Computed distance to the site's neighbours and change in volume per atom of hafnium-doped crystals

Covered here: 15 hafnium-doped crystals, each with its distance to the site's neighbours and change in volume per atom as calculated by PET-OMAD-S in UPET.

| crystal | crystal structure | defect | mean distance to neighbours (Å) | change in volume (%) |
|---|---|---|---|---|
| Ti2Cu | I4/mmm | Hf-doped, cell of 27 atoms | 2.86 | 1.27 |
| TaAl3 | Cmmm | Hf-doped, cell of 36 atoms | 2.88 | 0.88 |
| WC | WC type | Hf-doped, cell of 36 atoms | 2.26 | 1.07 |
| Ta2NbN3 | R32 | Hf-doped, cell of 24 atoms | 2.25 | 0.74 |
| LaIr2 | cubic Laves | Hf-doped, cell of 24 atoms | 3.13 | -1.25 |
| BaZrO3 | cubic perovskite | Hf-doped, cell of 35 atoms | 2.08 | -0.31 |
| KCu4Se3 | P4/mmm | Hf-doped, cell of 32 atoms | 2.97 | -7.10 |
| Zr3NbC4 | R-3m | Hf-doped, cell of 32 atoms | 2.30 | -0.23 |
| W2B | I4/mcm | Hf-doped, cell of 24 atoms | 2.79 | 1.28 |
| TiPd2 | I4/mmm | Hf-doped, cell of 27 atoms | 2.90 | 1.28 |
| Ta2AsP | Imm2 | Hf-doped, cell of 36 atoms | 2.60 | 0.71 |
| ScPtSb | half-Heusler | Hf-doped, cell of 48 atoms | 2.69 | 0.05 |
| InSb | Cmcm | Hf-doped, cell of 24 atoms | 3.12 | -1.60 |
| Cu3SbSe4 | I-42m | Hf-doped, cell of 32 atoms | 2.53 | -0.72 |
| ZrTi3Si4 | Pm | Hf-doped, cell of 32 atoms | 2.69 | -0.25 |

Comparing distance to the site's neighbours with change in volume per atom across the entries reveals no clear pattern. Values of distance to the site's neighbours range from 2.08 Å for Hf-doped BaZrO3 up to 3.13 Å for Hf-doped LaIr2. Of the entries, 3 contain zirconium. Their mean distance to the site's neighbours is 2.36 Å, against 2.75 Å for the remainder.